### Calculated values of band gap and formation energy for crystals of space group C2

The table lists the band gap and formation energy of 8 crystals of space group C2, calculated with PBE in the unnamed plane-wave code. The mean atomic mass is not a calculated result but follows directly from the chemical formula.

| crystal | band gap (eV) | mean atomic mass (u) | formation energy (eV/atom) |
|---|---|---|---|
| GaAuGeTe2Se2 | 0.31 | 107 | -0.2355 |
| Ga3In2Sb5 | 0.00 | 105 | -0.1417 |
| Ta3SiGe5 | 0.00 | 104 | -0.2520 |
| Si2Ge3Sn6Pb | 0.00 | 99 | 0.1102 |
| Ti3TaSi6Ge2 | 0.00 | 53 | -0.4830 |
| CdSi2SnO7 | 2.64 | 36 | -2.1439 |
| V2MnCuO7 | 0.15 | 30 | -1.9287 |
| YScSi2O7 | 4.64 | 27 | -3.1886 |

Values of the formation energy lie between -3.1886 eV/atom, for YScSi2O7, and 0.1102 eV/atom, for Si2Ge3Sn6Pb. Where the formation energy is higher, the mean atomic mass is usually higher too. The trend does not hold for Si2Ge3Sn6Pb and GaAuGeTe2Se2. Although the formation energy of Si2Ge3Sn6Pb is higher (0.1102 eV/atom compared with -0.2355 eV/atom), its mean atomic mass is lower, at 99 u against 107 u. The 3 crystals that contain oxygen have a mean formation energy of -2.4204 eV/atom, compared with -0.2004 eV/atom for the others.